Calculated density and mean nearest-neighbour distance for crystals that contain molybdenum

Here we look at 15 crystals that contain molybdenum. Their density and mean nearest-neighbour distance were calculated with r2SCAN in VASP 6.6.1 and are given in the table. The mean atomic mass simply follows from each formula and does not come from the calculations. Whether all of these crystals can be made is not something these calculations can answer, and some of them have so far only been described on paper.

```
crystal	density (g/cm³)	mean atomic mass (u)	mean nearest-neighbour distance (Å)
Re3MoO12 (Pmmm)	6.55	52.9	1.874
TiRuMo2CN (Imm2)	8.51	61.1	2.041
AlMoN2 (Pmma)	6.64	37.7	2.061
TiMo3CN3 (P3m1)	8.02	48.7	2.149
W2MoN3 (Imm2)	13.70	84.3	2.163
Ti2WMoC4 (C2/m)	8.60	52.9	2.164
WMoSbAsP2 (Pm)	8.72	89.7	2.422
TaNbMo2P4 (Amm2)	8.08	73.7	2.476
Ti3MoSi8 (Amm2)	4.56	38.7	2.482
Mo3P2 (P4/mbm)	8.26	70.0	2.483
ReMo3 (P4/mmm)	12.73	118.5	2.718
Nb2WMo2 (Fmm2)	11.25	112.3	2.736
TaNb4W2Mo3 (Amm2)	11.95	120.8	2.745
TiTaMo2 (Heusler)	10.75	105.2	2.764
AgPtW3Mo3 (Pmmm)	15.11	142.8	2.797
```

Crystals with a higher mean atomic mass mostly have a higher density as well. Not every pair fits. TaNbMo2P4 has a mean atomic mass of 73.7 u and Ti2WMoC4 one of 52.9 u, so the mean atomic mass of TaNbMo2P4 is higher, but the density of TaNbMo2P4 is lower: 8.08 g/cm³, compared with 8.60 g/cm³ for Ti2WMoC4. It may seem odd that TaNbMo2P4 is less dense than Ti2WMoC4 while its atoms are heavier. The explanation is the volume per atom, which is 15.143 Å³ for TaNbMo2P4 and 10.220 Å³ for Ti2WMoC4. Because density is the mean atomic mass divided by this volume, the larger room per atom decides the comparison.